Values of elastic constant C44 and shear modulus for crystals that contain tellurium

The table below holds the elastic constant C44 and shear modulus of 17 crystals that contain tellurium. All values were calculated with PET-MAD-S 1.6 in UPET.

\begin{tabular}{lrrr}
\hline
crystal & structure & C44 (GPa) & shear modulus (GPa) \\
\hline
Cd4Hg3Te6Se & R3m & 10 & 11.38 \\
Cd2HgTe3 & P3m1 & 7 & 8.73 \\
Mg5TeSe4 & I-4m2 & 24 & 16.98 \\
SnPbTeS & P4/mmm & 11 & 22.84 \\
ZnCdHg4Te4S2 & P3m1 & 13 & 12.20 \\
Ga2TeSe2 & I4\_1md & 20 & 18.72 \\
BaMo3Te3 & P6\_3/m & 31 & 24.62 \\
Zn4Te2SeS & P3m1 & 25 & 27.64 \\
Mg3ZnTe3Se & R3m & 11 & 15.01 \\
CdPbTe2 & R-3m & 21 & 17.73 \\
Al2HgTe4 & I-4 & 26 & 17.68 \\
Cd2SnPb2Te5 & R3m & 21 & 17.09 \\
MgSnTeSe & P4/mmm & 21 & 28.99 \\
MoTeO6 & P4/mmm & 73 & 127.60 \\
Cd3HgTe3Se & R3m & 10 & 12.43 \\
Na4MgTe2Br2 & I4/mmm & 15 & 16.72 \\
CsKTeCl6 & F-43m & 9 & 6.99 \\
\hline
\end{tabular}

Where the shear modulus is higher, the elastic constant C44 is mostly higher too. A counterexample is SnPbTeS, whose shear modulus of 22.84 GPa is higher than the 16.98 GPa of Mg5TeSe4, while its elastic constant C44, 11 GPa, is lower than the 24 GPa found for Mg5TeSe4. No crystal in the table exceeds the shear modulus of MoTeO6 (127.60 GPa), and none falls below that of CsKTeCl6 (6.99 GPa). Such calculations leave open whether each crystal here can actually be made, and a few are known only on paper.